Table of maximum gap near the Fermi level and distance to the site's neighbours, point defects in crystals that contain magnesium

This table holds maximum gap near the Fermi level and distance to the site's neighbours for 12 point defects in crystals that contain magnesium, all calculated in VASP at the r2SCAN level.

| crystal | crystal structure | defect | max. gap near the Fermi level (eV) | mean distance to neighbours (Å) |
|---|---|---|---|---|
| MgF2 | P4_2/mnm | Zn-doped, cell of 24 atoms | 6.80 | 2.03 |
| CsMgF3 | cubic perovskite | 12.5% In | 3.86 | 2.31 |
| MgO2 | Pa-3 | Se-doped, cell of 48 atoms | 3.46 | 1.81 |
| MgPSe3 | – | 25% Si, sheet | 2.58 | 2.24 |
| MgSiN2 | Pna2_1 | 25% Sb | 2.39 | 2.11 |
| Mg3CdO4 | P-4m2 | Ga-doped, cell of 32 atoms | 1.98 | 1.89 |
| Mg2BeCd2Te5 | R3m | As-doped, cell of 30 atoms | 1.93 | 2.54 |
| Mg2InAgTe4 | I-42m | Ga-doped, cell of 32 atoms | 1.64 | 2.65 |
| Mg3Zn4O7 | Cm | 14.3% N | 1.62 | 2.00 |
| MgZnSe2 | R-3m | Li-doped, cell of 28 atoms | 1.17 | 2.74 |
| Li2Mg2BiAs | P-4m2 | Cd-doped, cell of 24 atoms | 0.87 | 3.06 |
| Mg2Ge | antifluorite | Sb-doped, cell of 24 atoms | 0.33 | 2.93 |

The table shows maximum gap near the Fermi level falling as distance to the site's neighbours rises. Crystals with a larger distance to the site's neighbours mostly have a smaller maximum gap near the Fermi level. The tendency does not hold for CsMgF3 with 12.5% In and Ga-doped Mg3CdO4. Despite a larger distance to the site's neighbours (2.31 Å against 1.89 Å), CsMgF3 with 12.5% In has a larger maximum gap near the Fermi level, 3.86 eV against 1.98 eV.

A further case runs against the trend. Mg3Zn4O7 with 14.3% N has a distance to the site's neighbours of 2.00 Å and a maximum gap near the Fermi level of 1.62 eV, while MgPSe3 with 25% Si has 2.24 Å and 2.58 eV, so MgPSe3 with 25% Si has the larger distance to the site's neighbours of the two, yet its maximum gap near the Fermi level is larger. Compare Zn-doped MgF2 and Mg3Zn4O7 with 14.3% N: distance to the site's neighbours nearly equal at 2.03 Å and 2.00 Å, maximum gap near the Fermi level well apart at 6.80 eV and 1.62 eV. Maximum gap near the Fermi level is largest for Zn-doped MgF2, at 6.80 eV, and smallest for Sb-doped Mg2Ge, at 0.33 eV.